# Ionisation energy and band gap of films with (10-10) faces that contain sulfur: calculated values

The table below lists the ionisation energy and band gap of 17 films with (10-10) faces that contain sulfur, as they were calculated with r2SCAN in VASP 6.6.1.

| crystal | crystal structure | film | ionisation energy (eV) | band gap (eV) |
|---|---|---|---|---|
| HgS(10-10) | wurtzite | 7.2 Å | 5.74 | 0.912 |
| ZnS(10-10) | P6_3mc | 7.7 Å | 5.30 | 1.416 |
| Cd2SeS(10-10) | P6_3mc | 11.0 Å | 5.83 | 1.236 |
| Mg2SnS3(10-10) | P-3m1 | 6.6 Å | 5.99 | 2.600 |
| MgPb3S4(10-10) | R-3m | 3.5 Å | 4.49 | 0.464 |
| ZnPbSeS(10-10) | P6_3mc | 3.4 Å | 5.43 | 1.764 |
| KBiS2(10-10) | R-3m | 7.2 Å | 4.51 | 0.319 |
| ZnHgS2(10-10) | P6_3mc | 6.8 Å | 5.73 | 1.303 |
| Mg3Se2S(10-10) | P-3m1 | 13.1 Å | 4.62 | 1.220 |
| Zn2CdHg3Se3S3(10-10) | P31m | 18.5 Å | 5.80 | 1.026 |
| MgCd5SeS5(10-10) | P31m | 6.2 Å | 6.31 | 2.595 |
| CdS(10-10) | wurtzite | 7.1 Å | 6.19 | 2.018 |
| BeS(10-10) | wurtzite | 11.8 Å | 6.64 | 3.976 |
| CdPbSeS(10-10) | P6_3mc | 3.6 Å | 5.28 | 1.714 |
| MgS(10-10) | P6_3mc | 3.5 Å | 4.90 | 1.584 |
| Zr2HfS6(10-10) | P-3m1 | 8.1 Å | 6.75 | 1.569 |
| MgZn3Cd2S6(10-10) | P31m | 5.9 Å | 6.42 | 2.953 |

The ionisation energy and the band gap went largely together: a higher ionisation energy usually came with a larger band gap. This did not hold for Zn2CdHg3Se3S3(10-10) and MgS(10-10). The ionisation energy of Zn2CdHg3Se3S3(10-10) was higher (5.80 eV against 4.90 eV), while its band gap was smaller (1.026 eV against 1.584 eV).

The comparison of Cd2SeS(10-10) with CdPbSeS(10-10) gave one more exception. In spite of the higher ionisation energy of Cd2SeS(10-10), 5.83 eV compared with 5.28 eV, its band gap of 1.236 eV was smaller than the 1.714 eV of CdPbSeS(10-10). The highest ionisation energy in the table was that of Zr2HfS6(10-10), 6.75 eV, and the lowest was that of MgPb3S4(10-10), 4.49 eV. For the 3 crystals that contain lead, the mean ionisation energy was 5.07 eV. For the rest of the table it was 5.77 eV.